Using LDA in CP2K, we calculated the effective hole mass, mean nearest-neighbour distance and band gap of 7 crystals that contain aluminium, and the results are collected in the table below.

| crystal | hole mass (mₑ) | mean nearest-neighbour distance (Å) | band gap (eV) |
|---|---|---|---|
| AlGa4N5 (I-4m2) | 0.442 | 1.92 | 2.2 |
| ScAlO3 (R3m) | 1.046 | 1.96 | 2.6 |
| LaAl2BiO6 (P4/nbm) | 1.040 | 2.00 | 2.8 |
| Y2AlInN4 (P2/m) | 0.771 | 2.23 | 1.4 |
| Al2InSbP2 (I-4m2) | 0.210 | 2.45 | 0.9 |
| AlGa2Sb3 (Imm2) | 0.086 | 2.62 | 0.6 |
| AlGa3Sb4 (P-43m) | 0.067 | 2.63 | 0.4 |

For mean nearest-neighbour distance, AlGa3Sb4 sits at the upper end of the table with 2.63 Å and AlGa4N5 at the lower end with 1.92 Å. Where the mean nearest-neighbour distance is larger, the band gap is usually smaller. One pair that breaks the pattern is LaAl2BiO6 and AlGa4N5. Although LaAl2BiO6 has a larger mean nearest-neighbour distance (2.00 Å, compared with 1.92 Å for AlGa4N5), its band gap is larger (2.8 eV, compared with 2.2 eV). Measured band gaps are usually larger than those that LDA predicts.